# Calculated values of density, density of states near the Fermi level and mean nearest-neighbour distance across crystals that contain indium

The table that follows reports the density, density of states near the Fermi level and mean nearest-neighbour distance of 10 crystals that contain indium, each calculated with revPBE in SIESTA 5.4.2.

| crystal | density (g/cm³) | DOS within 0.2 eV of the Fermi level (states/eV per atom) | mean nearest-neighbour distance (Å) |
|---|---|---|---|
| InAgAu2Sn (P3m1) | 10.42 | 0.36 | 2.85 |
| InAuSn3 (Cc) | 8.14 | 0.44 | 2.95 |
| LaInPb (I4_1md) | 7.54 | 0.64 | 3.13 |
| InAg2 (P6_3/mmc) | 8.84 | 0.28 | 2.88 |
| InBP2 (P3m1) | 4.13 | 0.08 | 2.16 |
| InCd2N (Cmcm) | 6.89 | 0.26 | 2.50 |
| YZnIn (Imma) | 6.48 | 0.82 | 3.02 |
| BaIn4Si3 (P4/mmm) | 5.19 | 0.46 | 2.90 |
| Zr2InNiAu (Cmmm) | 9.44 | 0.63 | 2.72 |
| LuInSn (Imma) | 8.35 | 0.52 | 3.17 |

The density ranges from 4.13 g/cm³ for InBP2 up to 10.42 g/cm³ for InAgAu2Sn. Across these crystals, knowing the density says little about the density of states near the Fermi level.

revPBE usually gives volumes slightly larger than measured ones, and so densities that are slightly too low.